Calculated density of states near the Fermi level and volume per atom of crystals that contain gold

The following values of density of states near the Fermi level and volume per atom for 10 crystals that contain gold are calculated, not measured. The calculations used PBE as implemented in VASP 6.6.1.

| crystal | structure | DOS within 0.2 eV of the Fermi level (states/eV per atom) | volume per atom (Å³) |
|---|---|---|---|
| InAuS | Cmme | 0.174 | 31.35 |
| Cs2AuPtF6 | Fm-3m | 0.180 | 19.53 |
| InCu3AuBi | P-6m2 | 0.313 | 18.80 |
| AgAuSn | R3m | 0.325 | 20.97 |
| InAu3 | Pmmn | 0.330 | 18.95 |
| AgAu4Pd | P-6m2 | 0.341 | 17.77 |
| Co2AuPdGe4 | Pm | 0.444 | 15.43 |
| AgAu2Sb2 | I4/mmm | 0.478 | 23.44 |
| GaAuBi2 | P3m1 | 0.496 | 33.13 |
| AuSn2SbS5 | P3m1 | 0.510 | 24.63 |

Of the crystals listed, AuSn2SbS5 has the highest density of states near the Fermi level (0.510 states/eV per atom) and InAuS the lowest (0.174 states/eV per atom). The density of states near the Fermi level shows no obvious dependence on the volume per atom across the table. Crystals that contain indium, of which there are 3, have a mean density of states near the Fermi level of 0.272 states/eV per atom. The rest average 0.396 states/eV per atom.